# Calculated Poisson's ratio, density of states near the Fermi level and volume per atom of crystals that contain vanadium

The following table summarises the Poisson's ratio, density of states near the Fermi level and volume per atom obtained so far for 12 crystals that contain vanadium. Every value comes from a calculation with r2SCAN, run in VASP 6.6.1.

| crystal | structure | Poisson's ratio | DOS within 0.2 eV of the Fermi level (states/eV per atom) | volume per atom (Å³) |
|---|---|---|---|---|
| Hf3VC4 | Pm-3m | 0.20 | 0.30 | 11.66 |
| TaVC2 | P4/mmm | 0.21 | 0.49 | 10.21 |
| V2W | cubic Laves | 0.32 | 0.50 | 14.10 |
| Ti3VN4 | Pm-3m | 0.23 | 0.52 | 9.43 |
| HfV3C4 | Pm-3m | 0.21 | 0.53 | 9.89 |
| VC | rock salt | 0.21 | 0.54 | 8.93 |
| VRh3 | Cu3Au type | 0.25 | 0.56 | 13.49 |
| VPt2 | Immm | 0.31 | 0.65 | 14.44 |
| VMo | CsCl type | 0.38 | 0.69 | 14.33 |
| V2Ga | I4/mmm | 0.27 | 0.85 | 13.72 |
| VRu | Imma | 0.31 | 0.86 | 13.36 |
| VSi | rock salt | 0.41 | 0.91 | 14.45 |

The table suggests that a higher Poisson's ratio goes, more often than not, with a larger volume per atom. This tendency does not hold everywhere. Ti3VN4 has a higher Poisson's ratio than Hf3VC4 (0.23 against 0.20), yet its volume per atom of 9.43 Å³ is smaller than the 11.66 Å³ of Hf3VC4.